This table contains the maximum atomic spin moment and maximum gap near the Fermi level of 11 point defects in crystals that contain oxygen. All values were obtained from calculations with vdW-DF2 in SIESTA. The crystal structures used in these calculations had previously been relaxed with r2SCAN.

| crystal | crystal structure | defect | max. spin moment of an atom (μB) | max. gap near the Fermi level (eV) |
|---|---|---|---|---|
| TaNbO5 | Pm | N-doped, cell of 28 atoms | 0.78 | 0.8 |
| InHO2 | Pmn2_1 | F interstitial, cell of 33 atoms | 0.31 | 1.3 |
| NbInO4 | P2/c | Cd-doped, cell of 24 atoms | 0.13 | 3.1 |
| LaNbO4 | I4_1/a | Re-doped, cell of 48 atoms | 1.24 | 2.5 |
| In2Si2O7 | C2/m | Pb-doped, cell of 33 atoms | 0.25 | 2.0 |
| MgScGaO4 | Imma | Ga vacancy, cell of 27 atoms | 0.49 | 2.7 |
| SiGe3O8 | C2 | 16.7% Bi | 0.29 | 2.8 |
| MoO3 | P2_1/c | Lu-doped, cell of 32 atoms | 0.77 | 0.9 |
| Rb3NbO8 | I-42m | N-doped, cell of 24 atoms | 0.69 | 1.6 |
| Ba2ZrTiO6 | Fm-3m | N-doped, cell of 40 atoms | 0.73 | 1.5 |
| LiLa2FeO6 | R-3 | O interstitial, cell of 41 atoms | 2.28 | 0.6 |

In most cases, a larger maximum atomic spin moment is accompanied by a smaller maximum gap near the Fermi level. Compared with the F interstitial in InHO2, Re-doped LaNbO4 has the larger maximum atomic spin moment (1.24 μB against 0.31 μB) and nevertheless the larger maximum gap near the Fermi level (2.5 eV against 1.3 eV), contrary to the tendency. The maximum atomic spin moment ranges from 0.13 μB for Cd-doped NbInO4 to 2.28 μB for the O interstitial in LiLa2FeO6.